### Calculated values of lattice parameter a and density across crystals with the cubic Laves structure

The table below lists the lattice parameter a and density of 15 crystals with the cubic Laves structure, calculated with PBE in VASP. Unlike the other columns, the mean atomic mass requires no calculation, as it is fixed by the formula. As PBE generally overestimates volumes slightly, the densities it gives are usually a little low.

```
crystal,a (Å),mean atomic mass (u),density (g/cm³)
Os2W,7.20,188,20.1
AsP2,7.31,46,4.7
Si2Ge,7.33,43,4.3
Ru2Sn,7.42,107,10.4
Ga2N,7.45,51,4.9
Ta2Cu,7.62,142,12.8
BeAs2,7.67,53,4.7
Zr2Nb,8.02,92,7.1
CsIr2,8.04,172,13.3
Tm2Ta,8.37,173,11.7
IrPb2,8.58,202,12.8
Ga2I,8.70,89,5.4
CsSe2,8.90,97,5.5
LuY2,9.25,118,5.9
Ca2Sc,9.55,42,1.9
```

No clear trend links the density to the lattice parameter a across this set.